# Calculated minimum optical phonon frequency, lattice parameter a and density of crystals of space group P4mm

Calculations with SevenNet-0+D3(BJ) in SevenNet gave the minimum optical phonon frequency, lattice parameter a and density of 14 crystals of space group P4mm. These values are collected in the table. The mean atomic mass comes from the formula alone. No calculation is needed for it.

```
crystal	mean atomic mass (u)	min. optical phonon at Γ (cm⁻¹)	a (Å)	density (g/cm³)
SrCa2SnF8	36.5	-115.13	4.413	3.96
BaCaTi2O6	36.9	-86.78	3.929	4.98
LiNbSb2O6	43.9	-147.58	3.933	5.00
BaTiO3	46.6	-93.02	3.986	5.91
KNbSb2O6	47.2	-149.21	3.825	4.79
MgZnSn2O4	48.9	-30.65	3.852	5.81
MgSn5O6	59.5	10.53	3.843	5.65
SrTaNO2	62.9	88.28	4.016	7.82
MgPbO2	65.9	155.27	3.969	6.45
CaZrI2O2	69.5	60.06	3.794	5.33
PrBiS2Cl2	80.8	-89.77	4.267	5.81
PrBiSe2Cl2	96.5	-57.20	4.380	6.41
ZrPbI2O2	97.4	51.45	3.825	7.07
LaBiI2O2	105.6	50.76	4.069	6.97
```

The minimum optical phonon frequency tends to follow the density. It is mostly higher where the density is higher. Check PrBiSe2Cl2 and CaZrI2O2 for yourself. PrBiSe2Cl2 has the higher density (6.41 g/cm³, against 5.33 g/cm³ for CaZrI2O2), yet its minimum optical phonon frequency (-57.20 cm⁻¹) is lower than that of CaZrI2O2 (60.06 cm⁻¹). MgPbO2 has the highest minimum optical phonon frequency in the table, at 155.27 cm⁻¹. KNbSb2O6 has the lowest, at -149.21 cm⁻¹. 3 crystals in the table contain iodine. Their mean minimum optical phonon frequency is 54.09 cm⁻¹. The others average -46.84 cm⁻¹.

In the table, negative phonon frequencies stand for imaginary ones. An imaginary frequency means the structure is not stable in this form.